For 8 crystals with the Heusler structure, the table lists density of states near the Fermi level and Fermi velocity. These are calculated values, obtained with PBEsol in CP2K. These calculations start from structures relaxed earlier with PBE.

```
crystal	DOS within 0.2 eV of the Fermi level (states/eV per atom)	mean Fermi velocity (×10⁵ m/s)
LiGaAg2	0.278	11.9
Li2AgSn	0.297	10.6
Ni2AgSn	0.595	5.9
Al2NiW	0.837	3.6
TaAl2Ni	0.844	3.1
NbAl2Ni	0.982	2.7
Co2AgSn	1.390	2.6
TiAl2Ni	1.064	2.0
```

On the whole, crystals with a higher Fermi velocity have a lower density of states near the Fermi level, though not without exceptions. Co2AgSn has a higher Fermi velocity than TiAl2Ni (2.6 ×10⁵ m/s against 2.0 ×10⁵ m/s), but its density of states near the Fermi level, 1.390 states/eV per atom, is higher than that of TiAl2Ni, 1.064 states/eV per atom.